# Substitution energy, change in volume per atom and distance to the site's neighbours of arsenic-doped crystals that contain carbon

Listed here are 14 arsenic-doped crystals that contain carbon together with their substitution energy, change in volume per atom and distance to the site's neighbours, each obtained from a SevenNet-l3i5 calculation in SevenNet.

\begin{tabular}{lrrrrr}
\hline
crystal & crystal structure & defect & substitution energy (eV) & change in volume (\%) & mean distance to neighbours (Å) \\
\hline
MgCN2 & R-3m & As-doped, cell of 64 atoms & 3.812 & 3.74 & 1.7672 \\
SiC & wurtzite & As-doped, cell of 48 atoms & 2.416 & 2.83 & 2.2636 \\
SiC3 & P3m1 & As-doped, cell of 36 atoms & 1.898 & 0.98 & 1.9176 \\
LaCO & C2/m & As-doped, cell of 24 atoms & 1.703 & 4.03 & 1.7009 \\
TiSiC2 & P3m1 & As-doped, −1.5\% biaxial strain in the (0001) plane, cell of 32 atoms & 1.438 & 2.73 & 2.3495 \\
Si4SnC5 & P3m1 & As-doped, cell of 40 atoms & 1.015 & 2.97 & 2.2729 \\
ZrSiC2 & R3m & As-doped, +3.6\% biaxial strain in the (0001) plane, cell of 28 atoms & 0.501 & 2.55 & 2.3354 \\
SnGeSiC & P3m1 & As-doped, cell of 36 atoms & 0.495 & -0.55 & 2.0469 \\
Si14GeC & P-42m & As-doped, cell of 32 atoms & 0.335 & 0.79 & 2.4161 \\
Si6GeC & P3m1 & As-doped, cell of 32 atoms & 0.058 & -0.15 & 2.4214 \\
Si5C & P3m1 & As-doped, cell of 24 atoms & 0.028 & -0.14 & 2.3859 \\
Si7C & R3 & As-doped, cell of 32 atoms & -0.009 & 0.46 & 2.1101 \\
Si3Ge2C & P3m1 & As-doped, cell of 24 atoms & -0.040 & 0.79 & 2.4107 \\
Si6Ge3Sn2C & P1 & As-doped, cell of 48 atoms & -0.165 & 0.01 & 2.5740 \\
\hline
\end{tabular}

As-doped MgCN2 shows the highest substitution energy in the table (3.812 eV), while the lowest belongs to As-doped Si6Ge3Sn2C (-0.165 eV). Where the change in volume per atom is larger, the substitution energy is mostly higher as well. Not every pair follows the pattern. For As-doped Si3Ge2C and As-doped SnGeSiC, the changes in volume per atom are 0.79 % and -0.55 %, so As-doped Si3Ge2C has the larger change in volume per atom, yet the substitution energies are -0.040 eV and 0.495 eV, and the substitution energy of As-doped Si3Ge2C is the lower one. For the 5 crystals in the table that contain germanium, the mean substitution energy comes to 0.137 eV. The remaining crystals have a mean of 1.422 eV. The energies listed are for neutral defects, where atoms are exchanged with the pure elements.